### Formation energy and longitudinal speed of sound across crystals of four elements

Take 8 crystals of four elements. Their formation energy and longitudinal speed of sound, as listed below, were obtained from PET-OMAD-S calculations in UPET.

```
crystal             formation energy (eV/atom)  longitudinal speed of sound (km/s)
Ge2SnTe2Se (P3m1)                       -0.208                                3.42
LiAl3Ag2Te6 (P31m)                      -0.332                                3.40
CaGaGeH (P3m1)                          -0.488                                4.68
ZnCd4Se2S3 (Imm2)                       -0.627                                4.02
YAlInN3 (P-3m1)                         -0.873                                6.85
YScIn2N4 (P2/m)                         -0.892                                6.60
Ta2V2CN3 (P-6m2)                        -1.000                                6.92
ZrHf2C2N (P-3m1)                        -1.370                                6.39
```

Put the formation energy next to the longitudinal speed of sound. Where the formation energy is higher, the longitudinal speed of sound is mostly lower. YAlInN3 and ZrHf2C2N break the pattern. The formation energy of YAlInN3 is higher: -0.873 eV/atom against -1.370 eV/atom. But its longitudinal speed of sound is higher: 6.85 km/s against 6.39 km/s.

4 of the crystals contain nitrogen. Their average formation energy comes to -1.034 eV/atom. The other crystals average -0.414 eV/atom. Ge2SnTe2Se has the highest formation energy here, -0.208 eV/atom. ZrHf2C2N has the lowest, -1.370 eV/atom.